Values: defect formation energy, density of states near the Fermi level and maximum shift of a host atom of 11 point defects in crystals that contain phosphorus, obtained from PBEsol calculations run in Quantum ESPRESSO 7.5.

```
crystal   crystal structure                                               defect  defect formation energy (eV)  DOS within 0.4 eV of the Fermi level (states/eV per atom)  max. shift of a host atom (Å)
RbTiPBr2              P-6m2                    Cu interstitial, cell of 36 atoms                          -0.3                                                        0.3                          0.238
Au2PbP2                Cmcm     P-on-Au antisite (3-fold site), cell of 30 atoms                           1.0                                                        0.3                          0.116
AlB4P2N3                 Cm     Al-on-P antisite (4-fold site), cell of 30 atoms                           1.3                                                        0.1                          0.193
WP                   I4_1md                          P vacancy, cell of 35 atoms                           1.5                                                        0.5                          0.089
Ti5P4C                 R-3m            P vacancy (site 1 of 2), cell of 29 atoms                           1.7                                                        0.5                          0.144
Al2InPN2               P3m1     P-on-N antisite (next to 1 Al), cell of 24 atoms                           1.8                                                        0.1                          0.576
Ga2SbP                 P3m1  Ga vacancy (next to 3 P and 1 Sb), cell of 35 atoms                           2.1                                                        0.2                          0.520
BaIr2P2              I4/mmm                          P vacancy, cell of 24 atoms                           2.2                                                        0.4                          0.083
CaCo2P2              I4/mmm                         Ca vacancy, cell of 24 atoms                           3.2                                                        0.7                          0.021
TaWMoP3                Amm2  P vacancy (next to 2 Mo and 4 Ta), cell of 29 atoms                           3.6                                                        0.5                          0.072
ScP               rock salt                    Sc interstitial, cell of 33 atoms                           6.4                                                        0.2                          0.371
```

The maximum shift of a host atom ranges from 0.021 Å for the Ca vacancy in CaCo2P2 to 0.576 Å for the P-on-N antisite in Al2InPN2. Broadly, density of states near the Fermi level and maximum shift of a host atom run opposite, so a higher density of states near the Fermi level usually means a smaller maximum shift of a host atom. The trend fails for the P vacancy in Ti5P4C against the P vacancy in BaIr2P2. With the higher density of states near the Fermi level (0.5 states/eV per atom against 0.4 states/eV per atom), the P vacancy in Ti5P4C has the larger maximum shift of a host atom (0.144 Å against 0.083 Å).